The table lists the minimum optical phonon frequency, elastic constant C33 and elastic constant C13 of 11 crystals of space group R3m that contain sulfur, calculated with LDA in CP2K.

```
crystal      min. optical phonon at Γ (cm⁻¹)  C33 (GPa)  C13 (GPa)
Zn3Cd2Se2S3                            31.39     131.07      47.43
SnPbSeS                                23.06      90.70      46.68
Zn5Te2S3                               33.79     130.86      41.48
MgCdSeS                                46.28      89.32      38.63
Cd2TeS                                 32.54      85.45      36.78
GeAs2Te3S                              34.86      52.62      31.01
GeBi2Te2S2                             39.38      53.74      30.09
Bi3SbS6                                23.87      54.60      29.32
BiPTe2S                                38.83      45.45      26.35
In2SeS                                 42.85      36.68      16.61
Al4TeSe2S                              22.09      33.49      10.79
```

Among the listed crystals, elastic constant C33 is highest for Zn3Cd2Se2S3 (131.07 GPa) and lowest for Al4TeSe2S (33.49 GPa). Crystals with a higher elastic constant C33 tend to have a higher elastic constant C13. Bi3SbS6 deviates from this trend: its elastic constant C33 (54.60 GPa) exceeds that of GeAs2Te3S (52.62 GPa), yet its elastic constant C13 (29.32 GPa) is lower than that of GeAs2Te3S (31.01 GPa). Crystals that contain cadmium (3 in total) show a mean elastic constant C33 of 101.95 GPa, compared with 62.27 GPa for the others. These calculations do not establish whether all of these crystals can be synthesised. Some are known only as computed structures.